# Results for crystals of two elements: density and volume per atom

The density and volume per atom of 6 crystals of two elements were computed at the PBE level with VASP 6.6.1. The table below gives the results. The mean atomic mass column followed directly from each formula and was not calculated.

```
crystal          density (g/cm³)  volume per atom (Å³)  mean atomic mass (u)
W2Cl3 (P-3m1)                7.0                  22.4                 94.81
Mn3Cu (Fm-3m)                8.6                  11.1                 57.09
CdS5 (P2_12_12)              2.3                  32.7                 45.45
Cu2H (I4_1/amd)              7.9                   8.9                 42.70
RuSi4 (P-43m)                4.1                  17.2                 42.68
Al4Cu (I4/mmm)               3.7                  15.3                 34.29
```

Of all entries, CdS5 gave the largest volume per atom (32.7 Å³) and Cu2H the smallest (8.9 Å³). The density mostly fell as the volume per atom rose across the table. W2Cl3 and Al4Cu went against this tendency. W2Cl3 had the larger volume per atom (22.4 Å³ against 15.3 Å³), yet its density (7.0 g/cm³) was higher than that of Al4Cu (3.7 g/cm³). Although its volume per atom was larger, W2Cl3 had the higher density of the two. This followed from its higher mean atomic mass (94.81 u for W2Cl3, 34.29 u for Al4Cu), since density is mean atomic mass over volume per atom. The 3 crystals that contain copper had a mean volume per atom of 11.8 Å³. The others had a mean of 24.1 Å³.